Calculated volumes per atom of crystals of three elements

Calculations with CHGNet 0.3.0+D3(BJ) in the chgnet package give the volumes per atom listed below for 16 crystals of three elements. The mean atomic mass follows from the chemical formula alone and is not a result of the calculations.

| crystal | structure | volume per atom (Å³) | mean atomic mass (u) |
|---|---|---|---|
| Mg2H2O3 | P-3m1 | 8.3 | 14.09 |
| Mg2ZnO3 | Immm | 9.5 | 27.00 |
| LiNbO3 | C2/m | 11.9 | 29.57 |
| SiPbC2 | R3m | 13.8 | 64.83 |
| LaYO3 | P3m1 | 15.0 | 55.16 |
| GaCuS2 | I-42d | 18.2 | 49.35 |
| CsCdF3 | cubic perovskite | 18.5 | 60.46 |
| AlInS3 | Cm | 20.3 | 47.60 |
| BiBrO | P4/nmm | 20.7 | 101.63 |
| ZrHf2S6 | R-3 | 22.2 | 71.17 |
| GaInP2 | R3m | 22.4 | 61.62 |
| Mg2SeS | P3m1 | 24.0 | 39.91 |
| CdHgS2 | P-4m2 | 25.6 | 94.28 |
| Cd2SeS | P3m1 | 26.9 | 83.96 |
| Cd3Hg2Se5 | I-4m2 | 29.2 | 113.33 |
| Cd2TeSe | P-4m2 | 31.6 | 107.85 |

The table shows a tendency for the volume per atom to be larger in crystals whose mean atomic mass is higher. The tendency does not hold for every pair. For SiPbC2, the mean atomic mass is higher than for Mg2SeS (64.83 u and 39.91 u), but the volume per atom is smaller (13.8 Å³ and 24.0 Å³). For the 4 crystals that contain selenium, the volume per atom averages 27.9 Å³. The other crystals average 17.2 Å³. The volume per atom is largest for Cd2TeSe, at 31.6 Å³, and smallest for Mg2H2O3, at 8.3 Å³.